The table below gives the minimum direct gap, formation energy and mean nearest-neighbour distance of 15 crystals that contain mercury, all calculated with PBE in the unnamed code.

| crystal | structure | minimum direct gap (eV) | formation energy (eV/atom) | mean nearest-neighbour distance (Å) |
|---|---|---|---|---|
| Be3HgO4 | Amm2 | 1.24 | -1.83 | 1.6706 |
| Mg3CdHgSe5 | Imm2 | 1.12 | -0.91 | 2.6170 |
| CaMg2HgSe4 | R3m | 1.03 | -1.08 | 2.8305 |
| Mg2CdHgSe4 | Pmm2 | 0.93 | -0.83 | 2.6231 |
| ZnHg2Te3 | C2 | 0.89 | -0.18 | 2.7070 |
| Hg2Pb2SeS3 | R3m | 0.75 | -0.25 | 2.6947 |
| Zn3HgSeS3 | P3m1 | 0.74 | -0.60 | 2.4023 |
| Mg2ZnHgO4 | Amm2 | 0.69 | -1.65 | 2.0137 |
| HgSnPb4Te6 | P-3m1 | 0.59 | -0.31 | 3.2111 |
| MgCd3HgTe5 | Imm2 | 0.51 | -0.48 | 2.8530 |
| HgPbTe2 | R3m | 0.44 | -0.18 | 2.9543 |
| HgSnPb4S6 | P-3m1 | 0.42 | -0.43 | 2.9334 |
| ZnHg2Pb3Te6 | P3m1 | 0.27 | -0.23 | 2.9131 |
| Zn5Hg2Te6Se | Imm2 | 0.26 | -0.39 | 2.6540 |
| Zn4Hg4SeS7 | P3m1 | 0.15 | -0.44 | 2.4516 |

HgSnPb4Te6 has the largest mean nearest-neighbour distance in the table, at 3.2111 Å, and Be3HgO4 the smallest, at 1.6706 Å. If you compare two crystals, the one with the larger mean nearest-neighbour distance usually has the higher formation energy as well. CaMg2HgSe4 has a larger mean nearest-neighbour distance than Zn4Hg4SeS7 (2.8305 Å against 2.4516 Å), but its formation energy, -1.08 eV/atom, is lower than that of Zn4Hg4SeS7, -0.44 eV/atom.